# Crystals with the half-Heusler structure: minimum optical phonon frequency and lattice parameter a

Calculated values of minimum optical phonon frequency and lattice parameter a are given for 15 crystals with the half-Heusler structure. All calculations were carried out in VASP 6.6.1 at the PBE level.

```
crystal  min. optical phonon at Γ (cm⁻¹)   a (Å)
LiMgN                              430.7  4.9993
NiSiGe                             214.3  5.6090
VFeSb                              212.9  5.7910
AlCuPt                             176.3  5.8684
PdMoSi                             190.5  5.9216
GaAuSi                              78.8  6.0992
AlGaAu                             148.1  6.1057
ZrPtSi                             204.5  6.1305
HfVSi                              176.2  6.1589
MgAlAu                             185.3  6.2386
ScAlAu                             172.4  6.3367
LiMgHg                             119.7  6.3912
GdNiSb                             151.4  6.4093
MgAuSn                             124.0  6.5103
YPtSb                              122.3  6.6161
```

The minimum optical phonon frequency and the lattice parameter a largely run in opposite directions: the larger the lattice parameter a, the lower the minimum optical phonon frequency in most cases. An exception to this tendency is ScAlAu: its lattice parameter a is larger than that of GaAuSi (6.3367 Å against 6.0992 Å), yet its minimum optical phonon frequency is higher (172.4 cm⁻¹ against 78.8 cm⁻¹).